**Overview of crystals that contain antimony with calculated formation energy and density of states near the Fermi level**

This table gives calculated values, not measured ones: the formation energy and density of states near the Fermi level of 13 crystals that contain antimony, obtained with LDA in GPAW. The formula alone fixes the mean atomic mass, so this column is not a calculated result.

| crystal | structure | mean atomic mass (u) | formation energy (eV/atom) | DOS within 0.2 eV of the Fermi level (states/eV per atom) |
|---|---|---|---|---|
| V6SbN2 | P312 | 50.60 | -0.44 | 0.84 |
| Ba2SbPTe6 | Fm-3m | 119.30 | -0.53 | 0.68 |
| FeSbO3 | R3m | 45.12 | -1.41 | 0.66 |
| CdFeSb2S2 | Pm | 79.32 | -0.28 | 0.63 |
| Al2Ni4BiSb | Pm | 77.43 | -0.29 | 0.40 |
| BaNbAg2Sb4 | P4mm | 116.63 | -0.23 | 0.38 |
| CuSnSb2 | R3m | 106.44 | 0.12 | 0.36 |
| LaPd2Sb2 | P4/nmm | 119.05 | -0.91 | 0.36 |
| Ga2SbAs3 | P3m1 | 81.00 | -0.01 | 0.34 |
| Cu3Au3Sb2 | Pmm2 | 128.13 | 0.08 | 0.34 |
| CdCoSb2S2 | Pm | 79.83 | -0.32 | 0.26 |
| B2SbN | P3m1 | 39.35 | 0.63 | 0.23 |
| GaBSb2 | P3m1 | 81.01 | 0.29 | 0.10 |

V6SbN2 has the highest density of states near the Fermi level in the table, at 0.84 states/eV per atom, and GaBSb2 the lowest, at 0.10 states/eV per atom. The table shows a tendency for the density of states near the Fermi level to decrease as the formation energy increases. The tendency does not hold between CdFeSb2S2 and LaPd2Sb2: the formation energy is -0.28 eV/atom for CdFeSb2S2 and -0.91 eV/atom for LaPd2Sb2, but the density of states near the Fermi level is 0.63 states/eV per atom for CdFeSb2S2 and 0.36 states/eV per atom for LaPd2Sb2, so CdFeSb2S2 has the higher density of states near the Fermi level.